**Mean nearest-neighbour distance and density of crystals that contain nitrogen**

We consider 10 crystals that contain nitrogen. Their mean nearest-neighbour distance and density were calculated at the PET-OMat-S+D3(BJ) level with UPET 0.3.1 and are listed in the table. The column for the mean atomic mass is derived from the formula rather than from the calculations.

| crystal | structure | mean nearest-neighbour distance (Å) | mean atomic mass (u) | density (g/cm³) |
|---|---|---|---|---|
| Y2ScInN4 | R3m | 2.340 | 49 | 6.216 |
| Al5P4N | Imm2 | 2.179 | 27 | 2.546 |
| Al3GaIn2P2N4 | P1 | 2.030 | 42 | 4.667 |
| Ga2InN3 | Cm | 1.986 | 49 | 6.385 |
| AlGaIn2N4 | Fmm2 | 1.973 | 48 | 6.028 |
| ScAl2InN4 | P3m1 | 1.966 | 34 | 4.427 |
| Mg3SiSn2N6 | P31m | 1.907 | 35 | 4.563 |
| BeSiN2 | I-42d | 1.749 | 16 | 3.260 |
| K2SrNiN6O12 | Fm-3 | 1.533 | 23 | 2.817 |
| GaH3NF3 | Aem2 | 1.471 | 18 | 3.237 |

Crystals with a larger mean nearest-neighbour distance tend to have a higher mean atomic mass as well, although the trend is not strict. Compared with AlGaIn2N4, Al5P4N has a larger mean nearest-neighbour distance (2.179 Å versus 1.973 Å) but a mean atomic mass that is lower (27 u versus 48 u), contrary to the general tendency. Although the mean nearest-neighbour distance of Ga2InN3 (1.986 Å) is close to that of ScAl2InN4 (1.966 Å), their mean atomic masses differ clearly, at 49 u and 34 u. Of all entries, Y2ScInN4 shows the largest mean nearest-neighbour distance and GaH3NF3 the smallest, at 2.340 Å and 1.471 Å respectively.